# Films with (11-20) faces and their density of states near the Fermi level, surface energy and work function

The table lists 8 films with (11-20) faces. For each one it gives the density of states near the Fermi level, surface energy and work function. All values were calculated with PBEsol in the unnamed code.

| crystal | crystal structure | film | DOS within 0.2 eV of the Fermi level (states/eV per atom) | surface energy (J/m²) | work function (eV) |
|---|---|---|---|---|---|
| VMoN2(11-20) | P-6m2 | 6.9 Å | 0.562 | 2.76 | 3.922 |
| TiB2(11-20) | P6/mmm | 9.1 Å | 0.458 | 4.43 | 4.640 |
| NbN(11-20) | WC type | 7.3 Å | 0.575 | 3.21 | 4.100 |
| PdSe(11-20) | NiAs type | 7.6 Å | 0.573 | 0.62 | 5.074 |
| TiTaC(11-20) | P3m1 | 7.6 Å | 0.759 | 3.26 | 3.434 |
| PtTeSe(11-20) | P3m1 | 5.9 Å | 0.335 | 0.86 | 5.115 |
| HfP(11-20) | P6_3/mmc | 5.4 Å | 0.433 | 1.99 | 4.126 |
| ZrHfCN(11-20) | R3m | 8.1 Å | 0.261 | 3.32 | 3.232 |

Knowing the work function of a crystal in this table does not help you guess its density of states near the Fermi level. The density of states near the Fermi level spans from 0.261 states/eV per atom for ZrHfCN(11-20) to 0.759 states/eV per atom for TiTaC(11-20).